# Computed lattice parameter b, band gap and lattice parameter c for crystals of space group Amm2 that contain phosphorus

For 8 crystals of space group Amm2 that contain phosphorus, the lattice parameter b, band gap and lattice parameter c given below were calculated at the PBEsol level using ABINIT. Band gaps from PBEsol are, as a rule, smaller than the measured ones.

```
crystal	b (Å)	band gap (eV)	c (Å)
Ga2In2Sb3P	8.67	0.000	12.36
Al2Ga2Sb3P	8.45	0.000	11.92
AlGa2InP4	7.85	1.052	11.15
Al4AsP3	7.82	1.208	11.05
Al3GaAsP3	7.81	1.165	11.04
AlGa3AsP3	7.79	1.190	11.01
Ga4AsP3	7.77	1.250	10.99
AlGa3P4	7.71	1.450	10.90
```

Separating the table into the 4 crystals that contain arsenic and the rest gives mean values of band gap of 1.203 eV and 0.625 eV, respectively. In general, the lattice parameter c is smaller where the band gap is larger, although the trend is not strict. The tendency does not hold for Al4AsP3 compared with Al3GaAsP3. Although the band gap of Al4AsP3 is larger, 1.208 eV as opposed to 1.165 eV, its lattice parameter c of 11.05 Å is larger than the 11.04 Å of Al3GaAsP3.